### Computed Young's modulus and elastic constant C33 for crystals that contain hafnium

The table reports Young's modulus and elastic constant C33 for 9 crystals that contain hafnium. These values were not measured but calculated, with PET-OMat-S in UPET 0.3.1.

| crystal | Young's modulus (GPa) | C33 (GPa) |
|---|---|---|
| BaSrHf2Pd4Bi4 (R3m) | 67 | 70.90 |
| Zr4Hf2Ni3Pt3Ge6 (P-4m2) | 172 | 224.67 |
| HfNbRuN3 (P3m1) | 290 | 306.17 |
| HfTaGe (I4/mmm) | 189 | 321.60 |
| HfCrCN (R3m) | 347 | 379.67 |
| Hf2Nb2CrN5 (I4/mmm) | 268 | 441.68 |
| HfVN2 (P-3m1) | 337 | 515.85 |
| Hf4Ti3C3N4 (I4mm) | 408 | 548.72 |
| HfTiV2C2N2 (P4/mmm) | 437 | 634.96 |

- The highest Young's modulus in the table is found for HfTiV2C2N2 (437 GPa), and the lowest Young's modulus for BaSrHf2Pd4Bi4 (67 GPa).
- In most cases, the elastic constant C33 is higher where the Young's modulus is higher.
- The tendency does not hold for HfNbRuN3 and HfTaGe. With a Young's modulus of 290 GPa, HfNbRuN3 exceeds HfTaGe (189 GPa), but its elastic constant C33, 306.17 GPa, is lower than that of HfTaGe, 321.60 GPa.
- For the remaining crystals the mean Young's modulus is 143 GPa, whereas for the 6 crystals that contain nitrogen it is 348 GPa.